The table lists the static permittivity, bulk modulus and Young's modulus of 9 crystals of space group P3m1, calculated with LDA in VASP.

\begin{tabular}{lrrr}
\hline
crystal & static relative permittivity & bulk modulus (GPa) & Young's modulus (GPa) \\
\hline
ScAlInN3 & 32.35 & 226.7 & 337 \\
GaAlN2 & 9.11 & 207.2 & 296 \\
AlGa2N3 & 9.30 & 205.4 & 290 \\
MgZn2O3 & 7.84 & 151.0 & 120 \\
ScInN2 & 12.69 & 147.8 & 129 \\
Al3AsP2 & 10.78 & 84.5 & 114 \\
MgZn2Se3 & 9.11 & 63.4 & 63 \\
Mg3ZnSe4 & 7.91 & 55.1 & 48 \\
Mg3Te2Se & 7.77 & 41.8 & 35 \\
\hline
\end{tabular}

The bulk modulus ranges from 41.8 GPa for Mg3Te2Se to 226.7 GPa for ScAlInN3. The bulk modulus and the Young's modulus tend to rise together. An exception: MgZn2O3, with a higher bulk modulus than ScInN2 (151.0 GPa against 147.8 GPa), has a Young's modulus of 120 GPa, which is lower than the 129 GPa of ScInN2. Averaged over the 4 crystals that contain nitrogen, the bulk modulus is 196.8 GPa. Averaged over the others, it is 79.2 GPa.